Listed below are 8 crystals of three elements. For each, the band gap and effective electron mass were calculated with LDA, using FLEUR. Atomic positions and cells were relaxed beforehand with HSE06.

```
crystal         structure  band gap (eV)  electron mass (mₑ)
MgZnS2               P3m1            2.2                0.19
MgPb2S3             P-3m1            0.4                0.27
LaBiO4               C2/c            1.1                0.38
CaSiO3   cubic perovskite            3.9                0.39
Sr2MgS3             P-3m1            2.3                0.42
Ba2MgS3             P-3m1            1.9                0.44
SrTiO3   cubic perovskite            1.8                0.55
Ba3SnO4              Amm2            1.5                1.13
```

These data show no clear dependence of the effective electron mass on the band gap. For the 4 crystals that contain sulfur, the effective electron mass averages 0.33 mₑ. For all others it averages 0.61 mₑ.